# Results for crystals of space group P3m1: effective hole mass and band gap

For 17 crystals of space group P3m1, effective hole mass and band gap were calculated with PBE in PySCF. The table sums up what came out. We did not relax the structures in this step. That had already been done with PBEsol. The average atomic mass needs no calculation of this kind, since the formula fixes it. Calculations like these do not tell us whether every one of these crystals can actually be made, and some exist only on paper.

\begin{tabular}{lrrr}
\hline
crystal & hole mass (mₑ) & mean atomic mass (u) & band gap (eV) \\
\hline
Sc2AlGaN4 & 4.8 & 30.33 & 2.608 \\
YAlO3 & 1.3 & 32.78 & 2.930 \\
LaLuO3 & 1.1 & 72.38 & 4.152 \\
ScBN2 & 1.0 & 20.95 & 1.984 \\
Y3Al2InN6 & 0.8 & 43.30 & 1.395 \\
ScAlInN3 & 0.7 & 38.13 & 1.700 \\
YAlInN3 & 0.7 & 45.45 & 1.582 \\
HgPbSe2 & 0.5 & 141.43 & 0.379 \\
YScAlN3 & 0.4 & 33.81 & 0.302 \\
InBN2 & 0.4 & 38.41 & 0.890 \\
Al2AsP & 0.3 & 39.96 & 1.777 \\
Al6As5P & 0.3 & 47.29 & 1.522 \\
Al3SbAsP & 0.3 & 51.43 & 0.556 \\
CdHg2PbSe4 & 0.2 & 129.58 & 0.307 \\
LuZnAgP2 & 0.2 & 82.03 & 0.404 \\
Ga2AsP & 0.2 & 61.34 & 0.875 \\
InAlSb2 & 0.1 & 96.33 & 0.386 \\
\hline
\end{tabular}

Sc2AlGaN4 comes out on top for effective hole mass with 4.8 mₑ, while InAlSb2 sits at the bottom with 0.1 mₑ. Sorting by effective hole mass mostly sorts by band gap as well: crystals with a larger effective hole mass generally show a larger band gap.

YScAlN3 goes against this: its effective hole mass is larger than that of Ga2AsP (0.4 mₑ against 0.2 mₑ), yet its band gap is smaller (0.302 eV against 0.875 eV). For effective hole mass, the mean is 1.7 mₑ across the 4 crystals that contain scandium and 0.5 mₑ across the others.